The distance to the site's neighbours and gap between filled and empty levels given here for 9 selenium-doped crystals were obtained by calculation, with PBEsol as the method and the unnamed code as the code.

| crystal | crystal structure | defect | mean distance to neighbours (Å) | gap between filled and empty levels (eV) |
|---|---|---|---|---|
| Cs3Rb3IBr2Cl3 | Cmm2 | Se-doped, cell of 36 atoms | 3.844 | 0.000 |
| SiGe | zinc blende | Se-doped, cell of 54 atoms | 2.582 | 0.000 |
| Al2In2SbAs3 | Pmm2 | Se-doped, cell of 32 atoms | 2.660 | 0.000 |
| SnO2 | P4_2/mnm | Se-doped, cell of 24 atoms | 2.473 | 0.419 |
| CsHClF | Ima2 | Se-doped, cell of 32 atoms | 1.880 | 0.522 |
| MoTe2 | – | Se-doped, sheet, cell of 36 atoms | 2.523 | 1.209 |
| WO3 | P4/nmm | Se-doped, cell of 32 atoms | 1.761 | 1.247 |
| GeS2 | I-42d | Se-doped, cell of 48 atoms | 2.356 | 2.266 |
| SiO2 | P3_221 | Se-doped, cell of 27 atoms | 2.243 | 4.044 |

In general, a larger gap between filled and empty levels goes along with a smaller distance to the site's neighbours in these crystals, with some exceptions. The tendency does not hold for Se-doped GeS2 and Se-doped CsHClF. Here the crystal with the larger gap between filled and empty levels is Se-doped GeS2 (2.266 eV against 0.522 eV), but the distance to the site's neighbours of Se-doped GeS2 (2.356 Å) is larger than that of Se-doped CsHClF (1.880 Å).